In SIESTA, we ran PBEsol+D3(BJ) calculations on 11 crystals that contain cadmium. The table holds the resulting longitudinal speed of sound, Young's modulus, transverse speed of sound and formation energy.

| crystal | longitudinal speed of sound (km/s) | Young's modulus (GPa) | transverse speed of sound (km/s) | formation energy (eV/atom) |
|---|---|---|---|---|
| HgCdSe2 (P-4m2) | 3.35 | 33.12 | 1.28 | −0.28 |
| Cd4HgSe5 (I-4m2) | 3.48 | 37.10 | 1.47 | −0.42 |
| Cd3HgSe2S2 (Pmm2) | 3.60 | 34.09 | 1.41 | −0.49 |
| Zn4CdSe3S2 (I-4m2) | 4.62 | 70.19 | 2.27 | −0.59 |
| MgCd4Se5 (I-4m2) | 3.76 | 38.69 | 1.63 | −0.63 |
| CdZnS2 (P-4m2) | 4.98 | 64.68 | 2.22 | −0.75 |
| MgCd3Se2S2 (R3m) | 4.09 | 40.68 | 1.75 | −0.76 |
| Li2CdSnS4 (I-42m) | 4.25 | 40.50 | 2.04 | −1.03 |
| Mg4CdSe3S2 (I-4m2) | 4.67 | 40.71 | 2.08 | −1.17 |
| CdSnO3 (R32) | 5.57 | 137.73 | 2.66 | −1.51 |
| NaCdF3 (cubic perovskite) | 4.80 | 48.00 | 2.11 | −2.32 |

With −0.28 eV/atom, the formation energy of HgCdSe2 is the highest in this table. The formation energy of NaCdF3, −2.32 eV/atom, is the lowest. In most cases, the crystals whose formation energy is higher are those whose longitudinal speed of sound is lower. One exception is Zn4CdSe3S2, whose formation energy of −0.59 eV/atom is higher than the −0.76 eV/atom of MgCd3Se2S2, whilst its longitudinal speed of sound, 4.62 km/s, is higher than 4.09 km/s. Likewise, CdZnS2 has a higher formation energy than Li2CdSnS4 (−0.75 eV/atom and −1.03 eV/atom), although the longitudinal speed of sound of CdZnS2, 4.98 km/s, is higher than the 4.25 km/s found for Li2CdSnS4. If you split the table into the 7 crystals that contain selenium and the rest, the mean formation energy is −0.62 eV/atom for the first group and −1.40 eV/atom for the second.